# Results for sheets that contain selenium: ionisation energy, electron affinity and band gap

For 13 sheets that contain selenium, the following table gives the ionisation energy, electron affinity and band gap as calculated with PBE+D3 in VASP 6.6.1. A relaxation with PBE+D3(BJ) provides the crystal structures used here.

<table>
<tr><th>crystal</th><th>form</th><th>ionisation energy (eV)</th><th>electron affinity (eV)</th><th>band gap (eV)</th></tr>
<tr><td>GeSnSe4</td><td>single layer</td><td>5.72</td><td>5.5</td><td>0.24</td></tr>
<tr><td>MgSbSe3</td><td>3 layers</td><td>5.88</td><td>5.0</td><td>0.93</td></tr>
<tr><td>Sb4Se3S3</td><td>single layer</td><td>5.49</td><td>4.9</td><td>0.55</td></tr>
<tr><td>In3Se2S</td><td>2 layers</td><td>5.74</td><td>4.6</td><td>1.17</td></tr>
<tr><td>Bi2Te2Se</td><td>parallel, Te over Se</td><td>5.06</td><td>4.6</td><td>0.49</td></tr>
<tr><td>BiSbTe2Se</td><td>3 layers</td><td>4.84</td><td>4.5</td><td>0.31</td></tr>
<tr><td>InSe</td><td>turned 180°, Se over Se</td><td>5.74</td><td>4.5</td><td>1.25</td></tr>
<tr><td>GaInSeS</td><td>single layer</td><td>5.83</td><td>4.5</td><td>1.36</td></tr>
<tr><td>InCuP2Se6</td><td>single layer</td><td>5.00</td><td>4.4</td><td>0.62</td></tr>
<tr><td>BiSb3Te4Se2</td><td>2 layers</td><td>4.77</td><td>4.4</td><td>0.40</td></tr>
<tr><td>Sb2Se3</td><td>single layer</td><td>5.17</td><td>4.4</td><td>0.80</td></tr>
<tr><td>AlAuSe2</td><td>4 layers</td><td>4.75</td><td>4.3</td><td>0.41</td></tr>
<tr><td>GaSe</td><td>4 layers</td><td>5.19</td><td>4.1</td><td>1.09</td></tr>
</table>

MgSbSe3 has the highest ionisation energy in the table, 5.88 eV, and AlAuSe2 has the lowest, 4.75 eV. On the whole, the ionisation energy rises with the band gap, with some exceptions. An exception is InCuP2Se6: its band gap of 0.62 eV is larger than that of GeSnSe4 (0.24 eV), while its ionisation energy of 5.00 eV is lower than that of GeSnSe4 (5.72 eV).